## Results for crystals that contain nickel: density of states near the Fermi level and maximum atomic spin moment

Calculations with PBEsol in the unnamed plane-wave code provided the density of states near the Fermi level and maximum atomic spin moment of 15 crystals that contain nickel, which are listed in the table below.

```
crystal            structure  DOS within 0.2 eV of the Fermi level (states/eV per atom)  max. spin moment of an atom (μB)
CoNi3Pd4                 R3m                                                       1.44                              1.94
In2CoNi               P4/mmm                                                       0.51                              0.72
CoNi2Pd                 C2/m                                                       1.19                              1.82
CaNiF3      cubic perovskite                                                       0.38                              1.11
Fe2Ni5                  R-3m                                                       1.38                              2.36
Al3Co3Ni2               P4mm                                                       0.96                              1.22
NiMoSi          half-Heusler                                                       1.09                              0.73
Cr5Ni4Pt              P4/mmm                                                       1.35                              0.34
Al4CoNi3               Im-3m                                                       0.56                              0.58
Ni4Pd3Si                  Pm                                                       1.27                              0.30
Fe2Ni3                  R-3m                                                       0.88                              2.43
Al3CoNiRh               P4mm                                                       0.45                              0.43
Co2Ni2SiGe             P-6m2                                                       0.68                              0.25
FeNiCu                  P3m1                                                       0.74                              2.41
FeNi3B4                   Pm                                                       0.42                              0.58
```

With 2.43 μB, the maximum atomic spin moment of Fe2Ni3 is the largest in the table. That of Co2Ni2SiGe, 0.25 μB, is the smallest. Here the maximum atomic spin moment varies without clear regard to the density of states near the Fermi level. Of the crystals in the table, 4 contain iron. Their mean maximum atomic spin moment is 1.95 μB, against 0.86 μB for the others.